Listed below are maximum zone-centre phonon frequency without LO shift and mean nearest-neighbour distance of 10 crystals of space group P-3m1 that contain fluorine. All values were calculated with PBE using Quantum ESPRESSO 7.5.

| crystal | max. phonon at Γ, no LO shift (cm⁻¹) | mean nearest-neighbour distance (Å) |
|---|---|---|
| Na2LiFeF6 | 618.56 | 2.052 |
| K2LiFeF6 | 573.48 | 2.160 |
| Rb2HfF6 | 563.13 | 2.232 |
| Rb2LiFeF6 | 551.12 | 2.189 |
| Cs2LiFeF6 | 528.75 | 2.224 |
| Rb2SnF6 | 522.64 | 2.231 |
| Ca2NF | 503.12 | 2.460 |
| Na2LiF3 | 474.67 | 2.235 |
| LuF3 | 434.79 | 2.191 |
| Ba2NF | 410.45 | 2.798 |

Mean nearest-neighbour distance ranges from 2.052 Å for Na2LiFeF6 to 2.798 Å for Ba2NF. Where the maximum zone-centre phonon frequency without LO shift is higher, the mean nearest-neighbour distance is mostly smaller. The tendency fails for Rb2HfF6 and LuF3: maximum zone-centre phonon frequency without LO shift 563.13 cm⁻¹ against 434.79 cm⁻¹, mean nearest-neighbour distance 2.232 Å against 2.191 Å. The crystal with the higher maximum zone-centre phonon frequency without LO shift, Rb2HfF6, has the larger mean nearest-neighbour distance. The mean nearest-neighbour distance rises at every step of Na2LiFeF6 2.052 Å, K2LiFeF6 2.160 Å, Rb2LiFeF6 2.189 Å, Cs2LiFeF6 2.224 Å, where a single element is replaced by the next one down its group.

Calculations of this kind do not establish that all of these crystals can be made. Some exist only on paper.